We consider 17 films with (100) faces. Their electron affinity and band gap were calculated at the r2SCAN level with GPAW and are listed in the table.

```
crystal         crystal structure              film  electron affinity (eV)  band gap (eV)
Hg3Te2Se(100)               I-4m2             6.8 Å                     4.3          0.861
ZrSO(100)                  P4/nmm             3.6 Å                     4.3          2.394
Ag3PSe4(100)               Pmn2_1            11.8 Å                     4.2          1.221
CdHgS2(100)                Pmn2_1             4.2 Å                     3.9          2.200
SiO2(100)                  rutile             4.2 Å                     3.7          5.633
Si3Sn(100)                 Pmn2_1  10.1 Å, H-capped                     3.5          1.207
MgCd2S3(100)               Pmn2_1             4.1 Å                     3.5          2.941
SnPbTeS(100)                 Pmmn             4.4 Å                     3.5          1.015
Sr2MgWO6(100)                I4/m            11.1 Å                     3.4          2.169
Zn2CdSeS2(100)              I-4m2             4.0 Å                     3.4          2.637
YSc2In3N6(100)               C2/m            13.9 Å                     2.7          1.719
Sr4MgZnN4(100)               Cmmm            10.8 Å                     2.7          0.527
LiC(100)                     Immm             5.4 Å                     2.4          3.827
Al2O3(100)                   C2/m            11.6 Å                     1.9          5.324
BaH2(100)                    Pnma             6.6 Å                     1.9          3.070
Sr4CoCuN4(100)               C2/m             6.2 Å                     1.7          0.210
BaClF(100)                 P4/nmm             4.4 Å                     1.2          6.302
```

No systematic connection between the band gap and the electron affinity is apparent in these results.